We calculated the density of states near the Fermi level and surface energy of 8 films with (010) faces using PBE as implemented in GPAW, and the results are collected in the following table.

```
crystal	crystal structure	film	DOS within 0.2 eV of the Fermi level (states/eV per atom)	surface energy (J/m²)
W2Mo(010)	Cmmm	4.8 Å	1.937	3.80
NbW(010)	Cmmm	6.8 Å	1.028	2.78
HfTiMo2C4(010)	C2/m	6.2 Å	0.558	2.88
TiNbSi4(010)	Amm2	7.1 Å	0.494	1.79
NiPdSiGe(010)	Pmn2_1	17.2 Å	0.425	1.28
ZrNiSi2(010)	Pmn2_1	11.4 Å	0.504	2.04
TaNbSi2(010)	Amm2	8.2 Å	0.469	2.09
Co9Cu(010)	Amm2	18.8 Å	0.869	2.55
```

Of all entries, W2Mo(010) shows the highest density of states near the Fermi level, 1.937 states/eV per atom, and NiPdSiGe(010) the lowest, 0.425 states/eV per atom. A higher density of states near the Fermi level is mostly found in crystals whose surface energy is also higher.

For HfTiMo2C4(010) and NbW(010) the tendency does not hold. With 2.88 J/m², the surface energy of HfTiMo2C4(010) is higher than the 2.78 J/m² of NbW(010), yet its density of states near the Fermi level, 0.558 states/eV per atom, is lower than 1.028 states/eV per atom. For the 4 crystals that contain silicon, the mean density of states near the Fermi level amounts to 0.473 states/eV per atom, whereas the other crystals have a mean of 1.098 states/eV per atom.